# Calculated lattice parameter a and density of crystals with the rock-salt structure

The table lists the lattice parameter a and density of 7 crystals with the rock-salt structure, calculated with LDA+SOC in the unnamed plane-wave code. The mean atomic mass needs no calculation beyond the formula.

```
crystal  a (Å)  density (g/cm³)  mean atomic mass (u)
LaBi      6.49            8.453                   174
SnSb      6.04            7.242                   120
InTe      6.11            7.072                   121
LaSe      5.98            6.783                   109
CdS       5.34            6.303                    72
LaS       5.77            5.922                    85
KI        6.83            3.467                    83
```

Density and mean atomic mass tend to rise together, with a higher density mostly paired with a higher mean atomic mass. Exceptions exist. For SnSb, the density is 7.242 g/cm³ and the mean atomic mass 120 u, for InTe they are 7.072 g/cm³ and 121 u, so the density of SnSb is higher while its mean atomic mass is lower.

A crystal's density in g/cm³ equals 1.6605 times its mean atomic mass in u over its volume per atom in Å³. At 8.453 g/cm³, the density of LaBi is the highest in the table. At 3.467 g/cm³, that of KI is the lowest.